Table of lattice parameter a, Young's modulus, Poisson's ratio and Debye temperature for crystals of space group Im-3m

The lattice parameter a, Young's modulus, Poisson's ratio and Debye temperature of 17 crystals of space group Im-3m are given in the table. All of them were obtained from calculations with PBEsol in the unnamed code.

| crystal | a (Å) | Young's modulus (GPa) | Poisson's ratio | elastic Debye temperature (K) |
|---|---|---|---|---|
| Al4Rh3Ru | 5.939 | 309.4 | 0.26 | 542.83 |
| Cs4BrCl3 | 8.233 | 26.1 | 0.25 | 157.93 |
| Hf3VCo4 | 6.128 | 180.9 | 0.33 | 328.91 |
| Th4As3P | 7.160 | 124.7 | 0.31 | 247.16 |
| InNi4Ge3 | 5.953 | 67.9 | 0.42 | 233.90 |
| Nb3W5 | 6.385 | 297.1 | 0.32 | 357.50 |
| Al4Co3Ni | 5.670 | 224.6 | 0.30 | 549.28 |
| Al4RhRu3 | 5.948 | 292.2 | 0.28 | 527.63 |
| K4I3Cl | 8.268 | 20.3 | 0.28 | 155.04 |
| LiMg4B3N6 | 6.617 | 138.0 | 0.29 | 701.61 |
| Al3Ni4Ge | 5.733 | 176.5 | 0.33 | 456.51 |
| Th4AsP3 | 7.065 | 131.3 | 0.31 | 261.95 |
| Ta3W5 | 6.385 | 291.7 | 0.33 | 319.75 |
| Ti3Mo5 | 6.246 | 79.5 | 0.44 | 246.64 |
| Ba4Zr3HfO12 | 8.350 | 249.2 | 0.25 | 518.34 |
| Al4Ni3Ru | 5.790 | 207.7 | 0.31 | 502.23 |
| V7Cu | 5.878 | 152.8 | 0.37 | 409.84 |

The Debye temperature is highest for LiMg4B3N6 (701.61 K) and lowest for K4I3Cl (155.04 K). On the whole, the Debye temperature goes up with the Young's modulus: where the Young's modulus is higher, the Debye temperature is mostly higher too. Compare Nb3W5 with LiMg4B3N6: the Young's modulus is 297.1 GPa for Nb3W5 and 138.0 GPa for LiMg4B3N6, so Nb3W5 has the higher Young's modulus. Even so, its Debye temperature of 357.50 K is lower than the 701.61 K of LiMg4B3N6. The same kind of exception shows up for Ta3W5 and Al3Ni4Ge. Going by Young's modulus, Ta3W5 is ahead with 291.7 GPa to 176.5 GPa, and still its Debye temperature of 319.75 K is lower than the 456.51 K we get for Al3Ni4Ge. The 5 crystals that contain aluminium have a mean Debye temperature of 515.70 K, the others one of 328.21 K.